**Band gaps across a set of crystals that contain indium**

For 15 crystals that contain indium, we calculated the band gaps with LDA, running PySCF 2.15.1. Here is what came out. The crystal structures were relaxed beforehand with PBE+D3(BJ). The mean atomic mass in the table follows from the formula alone, so no calculation was needed for it.

| crystal | band gap (eV) | mean atomic mass (u) |
|---|---|---|
| In2SeS (P-6m2) | 0.182 | 85.2 |
| Al2In2Se3S (P3m1) | 0.901 | 69.1 |
| In3B5Sb8 (P3m1) | 0.000 | 85.8 |
| ScInO3 (P3m1) | 1.061 | 41.6 |
| InS (rock salt) | 0.000 | 73.4 |
| In4Te2SeS (Pm) | 0.158 | 103.2 |
| In2AgAu2 (P3m1) | 0.000 | 146.3 |
| In4Se3S (P3m1) | 0.170 | 91.0 |
| In2Te3 (R-3m) | 0.000 | 122.5 |
| AlGaIn2Se3S (P3m1) | 0.428 | 74.4 |
| In2SeS (P3m1) | 0.250 | 85.2 |
| In2SeS (P6_3mc) | 0.351 | 85.2 |
| InHgSeS (P-6m2) | 0.000 | 106.6 |
| In2BiSbTe6 (Cm) | 0.000 | 132.6 |
| InAuSeS (P3m1) | 0.000 | 105.7 |

With a mean atomic mass of 73.4 u for InS and 74.4 u for AlGaIn2Se3S, the two are close, yet the band gap is 0.000 eV for InS and 0.428 eV for AlGaIn2Se3S. As a rough rule here, the higher the mean atomic mass, the smaller the band gap. A case that breaks the pattern is In4Se3S next to InS. Its mean atomic mass is higher, 91.0 u compared with 73.4 u, and still its band gap is larger, 0.170 eV compared with 0.000 eV.